Listed here are 9 crystals of the CsCl type together with their density of states near the Fermi level and Fermi velocity, as calculated in FLEUR MaX-R8.1 at the PBEsol level. The geometries come from an earlier relaxation with PBE.

| crystal | DOS within 0.2 eV of the Fermi level (states/eV per atom) | mean Fermi velocity (×10⁵ m/s) |
|---|---|---|
| MnAu | 0.589 | 6.38 |
| ZnCu | 0.254 | 12.75 |
| SiPb | 0.613 | 12.03 |
| AlFe | 1.104 | 3.10 |
| SrHg | 0.680 | 6.04 |
| ZnPb | 0.479 | 12.00 |
| AlPt | 0.330 | 10.21 |
| NbMo | 0.585 | 8.40 |
| TiNi | 1.387 | 3.40 |

In terms of density of states near the Fermi level, TiNi comes top with 1.387 states/eV per atom and ZnCu bottom with 0.254 states/eV per atom. Where the Fermi velocity is higher, the density of states near the Fermi level is usually lower, although the relation is not strict. SiPb does not follow this pattern: its Fermi velocity is higher than that of AlPt (12.03 ×10⁵ m/s against 10.21 ×10⁵ m/s), yet its density of states near the Fermi level is higher (0.613 states/eV per atom against 0.330 states/eV per atom).